Computed band gaps of crystals of space group P1 that contain selenium

The band gaps of 7 crystals of space group P1 that contain selenium were determined by SCAN calculations in VASP and are presented below. Structural relaxation preceded the present calculations and was carried out with r2SCAN. Unlike the other columns, the mean atomic mass is determined by the formula alone and not by the calculations.

| crystal | band gap (eV) | mean atomic mass (u) |
|---|---|---|
| Cd4HgTe4Se | 0.5 | 124.0 |
| PdPt3Te7Se | 0.0 | 138.7 |
| CdHg4Te4Se | 0.0 | 150.4 |
| Zn4TeSe2S | 1.2 | 72.4 |
| HfTi3Se8 | 0.2 | 79.5 |
| Cd4TeSe2S | 0.9 | 95.9 |
| Hf3TiSe8 | 0.5 | 101.3 |

In general, the band gap is smaller where the mean atomic mass is higher, although the relation is not strict. One departure from the trend concerns Cd4HgTe4Se and HfTi3Se8: the mean atomic mass of Cd4HgTe4Se is higher (124.0 u versus 79.5 u), yet its band gap (0.5 eV) is larger than that of HfTi3Se8 (0.2 eV).